Table of maximum gap near the Fermi level and defect formation energy for lithium interstitials

Each of the 20 lithium interstitials in the table was calculated with PBEsol in VASP, and the rows give the resulting maximum gap near the Fermi level and defect formation energy.

| crystal | crystal structure | defect | max. gap near the Fermi level (eV) | defect formation energy (eV) |
|---|---|---|---|---|
| Al2Ru | Fddd | Li interstitial, cell of 25 atoms | 0.3 | 4.49 |
| SiSn | zinc blende | Li interstitial, cell of 33 atoms | 0.4 | 0.01 |
| ZnO | P4_2/mnm | Li interstitial, +3% biaxial strain in the (001) plane, cell of 33 atoms | 0.5 | −0.75 |
| AgCl | rock salt | Li interstitial, cell of 33 atoms | 0.6 | −1.02 |
| YSc3InN5 | Cm | Li interstitial, cell of 31 atoms | 0.7 | 2.01 |
| K2GeAs2 | Ibam | Li interstitial, cell of 31 atoms | 0.7 | −0.05 |
| Ga2SeS2 | Cc | Li interstitial, cell of 31 atoms | 1.0 | −0.66 |
| GeSnO4 | Cmmm | Li interstitial, cell of 25 atoms | 1.2 | −0.50 |
| Ti3N2O3 | Cmcm | Li interstitial, cell of 49 atoms | 1.6 | −1.56 |
| K6MgO4 | P6_3mc | Li interstitial, cell of 45 atoms | 1.8 | 1.15 |
| CaSe | rock salt | Li interstitial, cell of 33 atoms | 1.9 | 0.86 |
| SiGe2SnO8 | Cmmm | Li interstitial, cell of 25 atoms | 2.0 | 0.20 |
| SnSiO4 | Cmmm | Li interstitial, cell of 25 atoms | 2.2 | 0.67 |
| GeS2 | I-42d | Li interstitial, cell of 31 atoms | 2.2 | −0.75 |
| Na3AuS2 | R-3c | Li interstitial, cell of 25 atoms | 2.2 | 0.68 |
| Ga2O3 | R-3c | Li interstitial, cell of 41 atoms | 2.7 | 0.74 |
| GaAl3N4 | P-42m | Li interstitial, −3% biaxial strain in the (001) plane, cell of 33 atoms | 3.0 | 2.46 |
| Ba2ZrHfO6 | P4/mmm | Li interstitial, cell of 31 atoms | 3.4 | 1.71 |
| Zr2HfGeO8 | Pm | Li interstitial, cell of 25 atoms | 3.5 | −0.45 |
| SiO2 | P1 | Li interstitial, cell of 25 atoms | 5.2 | 1.08 |

Sorting by maximum gap near the Fermi level does not put the defect formation energy values into any recognisable order. Of all crystals in the table, the Li interstitial in SiO2 has the largest maximum gap near the Fermi level, at 5.2 eV, and the Li interstitial in Al2Ru the smallest, at 0.3 eV. Each defect is taken as neutral, and any atom added or removed is exchanged with the pure element.